## Computed band gap and lattice parameter a for crystals of space group P6/mmm that contain oxygen

Listed below are the band gap and lattice parameter a of 6 crystals of space group P6/mmm that contain oxygen, as calculated in the unnamed code with r2SCAN.

```
crystal,band gap (eV),a (Å)
KBi4IO6,2.49,6.05
WO3,0.97,7.38
KAs4IO6,3.04,5.29
ReMoO6,0.00,7.33
KAl4IO6,2.29,5.74
MoO3,0.22,7.37
```

The lattice parameter a ranges from 5.29 Å for KAs4IO6 to 7.38 Å for WO3. The lattice parameter a and the band gap tend to move in opposite directions: crystals with a larger lattice parameter a mostly show a smaller band gap. Compared with ReMoO6, WO3 has the larger lattice parameter a (7.38 Å against 7.33 Å) and nevertheless the larger band gap (0.97 eV against 0.00 eV), contrary to the tendency. Among the 3 crystals that contain potassium, the lattice parameter a averages 5.69 Å, whereas the remaining crystals average 7.36 Å.

Some of the crystals considered here exist only on paper, and calculations of this kind cannot reveal which of them can be made.